## Calculated density of states near the Fermi level and maximum atomic spin moment for a set of single layers that contain selenium

This screening covered 7 single layers that contain selenium. Their density of states near the Fermi level and maximum atomic spin moment were computed with PW91 in FLEUR and are collected in the table. The atomic positions and cell shapes had already been relaxed with PBE, not with the method used for these calculations.

| crystal | DOS within 0.2 eV of the Fermi level (states/eV per atom) | max. spin moment of an atom (μB) |
|---|---|---|
| CoNiTeSe | 0.941 | 1.2 |
| CoCuTeSe | 0.857 | 1.8 |
| Hf2VSe6 | 0.530 | 1.2 |
| ZrVSe4 | 0.501 | 1.2 |
| VSe2 | 0.496 | 0.7 |
| VSn2Se6 | 0.488 | 1.1 |
| ReW2SeS5 | 0.476 | 0.3 |

At the two ends of the maximum atomic spin moment range stand CoCuTeSe, at the top with 1.8 μB, and ReW2SeS5, at the bottom with 0.3 μB. There is a general trend for the density of states near the Fermi level and the maximum atomic spin moment to rise together, although it does not hold for every crystal. CoNiTeSe goes against the trend when set beside CoCuTeSe. Its density of states near the Fermi level is higher, 0.941 states/eV per atom against 0.857 states/eV per atom, while its maximum atomic spin moment is smaller, 1.2 μB against 1.8 μB.